The table lists the change in volume per atom and maximum gap near the Fermi level of 6 rhenium-doped crystals, all calculated with r2SCAN+D3(BJ)-ATM in the unnamed plane-wave code.

```
crystal   crystal structure                      defect  change in volume (%)  max. gap near the Fermi level (eV)
SrTiO3               I4/mcm  Re-doped, cell of 40 atoms                 0.678                               1.290
AlAs            zinc blende  Re-doped, cell of 54 atoms                 0.030                               0.643
ZnS                  P6_3mc  Re-doped, cell of 32 atoms                 0.062                               1.298
MgO               rock salt  Re-doped, cell of 54 atoms                 0.692                               3.408
ScTaO4                 P2/c  Re-doped, cell of 24 atoms                -0.215                               2.088
InGaZnO4                R3m  Re-doped, cell of 28 atoms                 2.313                               1.245
```

The maximum gap near the Fermi level spans from 0.643 eV for Re-doped AlAs to 3.408 eV for Re-doped MgO. In these data, the change in volume per atom does not follow the maximum gap near the Fermi level in any clear way.